The table lists minimum direct gap and effective electron mass for 10 crystals that contain hafnium. All values were calculated at the PBE level with FLEUR. The calculations use structures previously relaxed with PBEsol.

```json
[
  {"crystal": "HfO2 (fluorite)", "minimum direct gap (eV)": 3.8, "electron mass (mₑ)": 0.828},
  {"crystal": "HfTiPb2O6 (Fm-3m)", "minimum direct gap (eV)": 2.6, "electron mass (mₑ)": 0.792},
  {"crystal": "HfO2 (P4_2/mnm)", "minimum direct gap (eV)": 4.0, "electron mass (mₑ)": 0.742},
  {"crystal": "Hf3SnO8 (P-43m)", "minimum direct gap (eV)": 4.1, "electron mass (mₑ)": 0.739},
  {"crystal": "MgHfTiPbO6 (F-43m)", "minimum direct gap (eV)": 1.8, "electron mass (mₑ)": 0.453},
  {"crystal": "KHf2BiO6 (P4/mmm)", "minimum direct gap (eV)": 2.8, "electron mass (mₑ)": 0.451},
  {"crystal": "Ca2HfPbO6 (I4/m)", "minimum direct gap (eV)": 2.4, "electron mass (mₑ)": 0.414},
  {"crystal": "HfSnN2F2 (P-4m2)", "minimum direct gap (eV)": 1.8, "electron mass (mₑ)": 0.344},
  {"crystal": "HfSnPb2O6 (P4/mmm)", "minimum direct gap (eV)": 2.5, "electron mass (mₑ)": 0.286},
  {"crystal": "HfGeO4 (P-4m2)", "minimum direct gap (eV)": 1.2, "electron mass (mₑ)": 0.262}
]
```

A larger effective electron mass mostly goes with a larger minimum direct gap. MgHfTiPbO6 departs from the tendency relative to HfSnPb2O6: effective electron mass 0.453 mₑ against 0.286 mₑ, minimum direct gap 1.8 eV against 2.5 eV. Its minimum direct gap is thus smaller although its effective electron mass is larger. A further exception is HfO2 (fluorite), which has the larger effective electron mass (0.828 mₑ against 0.739 mₑ for Hf3SnO8), yet its minimum direct gap is smaller than that of Hf3SnO8 (3.8 eV against 4.1 eV).